Listed here are 7 crystals that contain sulfur with their density of states near the Fermi level, band gap and formation energy. All values were calculated with rVV10 in Quantum ESPRESSO 7.5.

| crystal | structure | DOS within 0.2 eV of the Fermi level (states/eV per atom) | band gap (eV) | formation energy (eV/atom) |
|---|---|---|---|---|
| NbS2 | R3m | 0.995 | 0.000 | −1.1721 |
| IrOsS4 | P2/m | 0.902 | 0.000 | −0.2907 |
| TaNbS4 | P-6m2 | 0.859 | 0.000 | −1.1702 |
| TaS2 | P6_3/mmc | 0.827 | 0.000 | −1.1618 |
| Re2Te3S | P3m1 | 1.105 | 0.000 | 0.1993 |
| ReSnS4 | P-6m2 | 0.387 | 0.000 | −0.2444 |
| TaWMoS6 | P3m1 | 0.280 | 0.000 | −1.0019 |

For formation energy, the extremes are Re2Te3S with 0.1993 eV/atom and NbS2 with −1.1721 eV/atom. No clear connection between density of states near the Fermi level and formation energy appears in these data.